The table lists the density of states near the Fermi level and net spin moment per atom of 9 films with (10-10) faces, calculated with PBE in VASP 6.6.1.

| crystal | crystal structure | film | DOS within 0.2 eV of the Fermi level (states/eV per atom) | net moment per atom (μB) |
|---|---|---|---|---|
| Mn3CdTe4(10-10) | P-3m1 | 7.3 Å | 0.59 | 1.552 |
| Co(10-10) | – | 11 Å, Co at the surface | 0.95 | 1.669 |
| Zr2VN3(10-10) | – | 8 Å, V at the surface | 0.60 | 0.141 |
| NiCu3Pt2(10-10) | P-3m1 | 7.0 Å | 0.84 | 0.067 |
| CoRu(10-10) | P-3m1 | 4.6 Å | 1.42 | 0.866 |
| CoRh(10-10) | NiAs type | 4.6 Å | 1.36 | 1.327 |
| Ni(10-10) | hcp | 4.3 Å | 2.08 | 0.707 |
| NiAu(10-10) | R-3m | 5.7 Å | 1.27 | 0.297 |
| CoPt(10-10) | R-3m | 6.2 Å | 1.30 | 1.155 |

The smallest net spin moment per atom belongs to NiCu3Pt2(10-10) (0.067 μB), the largest net spin moment per atom to Co(10-10) (1.669 μB). The net spin moment per atom does not follow the density of states near the Fermi level in any clear way here. Compare Mn3CdTe4(10-10) and Zr2VN3(10-10): the density of states near the Fermi level is 0.59 states/eV per atom and 0.60 states/eV per atom, nearly equal, while the net spin moment per atom is 1.552 μB and 0.141 μB. Crystals that contain nickel, 3 in this table, reach a mean net spin moment per atom of 0.357 μB, while the others average 1.118 μB.